Minimum direct gap and volume per atom across a set of crystals of three elements

Here are 14 crystals of three elements with their minimum direct gap and volume per atom. Every value comes from a PBE calculation in GPAW 26.7.0.

| crystal | structure | minimum direct gap (eV) | volume per atom (Å³) |
|---|---|---|---|
| Al2BiSb | R3m | 0.29 | 31.6 |
| HgPbSe2 | P-4m2 | 0.80 | 35.6 |
| Li3SiC2 | Imm2 | 1.29 | 15.2 |
| LiNbS2 | P6_3/mmc | 1.57 | 15.9 |
| NiCO3 | R-3c | 1.68 | 9.2 |
| LiBeAs | P6_3/mmc | 1.84 | 15.7 |
| Na3ScI6 | Fm-3m | 2.17 | 42.5 |
| AlTlO2 | Fd-3m | 2.38 | 16.7 |
| ZrTiO4 | P-4m2 | 2.43 | 10.8 |
| LaAuO2 | R-3m | 2.77 | 19.9 |
| TiGeO4 | F-43m | 4.22 | 23.4 |
| ZrHfO4 | Pban | 4.33 | 11.4 |
| K4NaCl5 | C2/m | 5.01 | 30.2 |
| NaYF4 | R-3m | 6.79 | 14.3 |

Looking at volume per atom, the range runs from 9.2 Å³ for NiCO3 up to 42.5 Å³ for Na3ScI6. Sorting by minimum direct gap does not put the volume per atom in any recognisable order. The mean volume per atom is 29.0 Å³ for the 3 crystals that contain sodium and 18.7 Å³ for all the others.

Volumes from PBE are usually slightly larger than measured ones, and densities correspondingly slightly lower.